The following table covers 11 crystals that contain selenium. Their formation energy and band gap are not measured values but results of r2SCAN calculations that I carried out with GPAW.

```json
[
  {"crystal": "Hg3PtTeSe3", "structure": "P4/mmm", "formation energy (eV/atom)": -0.04, "band gap (eV)": 0.0},
  {"crystal": "GeSnTeSe", "structure": "P4/mmm", "formation energy (eV/atom)": -0.16, "band gap (eV)": 0.0},
  {"crystal": "HgCdSe2", "structure": "P4/mmm", "formation energy (eV/atom)": -0.39, "band gap (eV)": 0.0},
  {"crystal": "SnSe", "structure": "rock salt", "formation energy (eV/atom)": -0.41, "band gap (eV)": 0.0},
  {"crystal": "BeAg2SnSe4", "structure": "I-42m", "formation energy (eV/atom)": -0.41, "band gap (eV)": 0.2},
  {"crystal": "ZnPbSe2", "structure": "I4/mcm", "formation energy (eV/atom)": -0.60, "band gap (eV)": 0.0},
  {"crystal": "AlAgSe2", "structure": "Pmn2_1", "formation energy (eV/atom)": -0.63, "band gap (eV)": 0.3},
  {"crystal": "ZnCd2HgSe2S2", "structure": "Aem2", "formation energy (eV/atom)": -0.67, "band gap (eV)": 0.9},
  {"crystal": "Cd4SeS3", "structure": "Amm2", "formation energy (eV/atom)": -0.80, "band gap (eV)": 1.3},
  {"crystal": "MgPbSeS", "structure": "P-6m2", "formation energy (eV/atom)": -1.03, "band gap (eV)": 1.0},
  {"crystal": "La2ScAlSe6", "structure": "Fm-3m", "formation energy (eV/atom)": -1.59, "band gap (eV)": 1.1}
]
```

Crystals with a larger band gap mostly have a lower formation energy. BeAg2SnSe4 does not fit this tendency: its band gap is larger than that of ZnPbSe2 (0.2 eV against 0.0 eV), yet its formation energy is higher (−0.41 eV/atom against −0.60 eV/atom). Taking the 3 crystals that contain sulfur as a group, I obtain a mean band gap of 1.1 eV, against 0.2 eV for all other entries.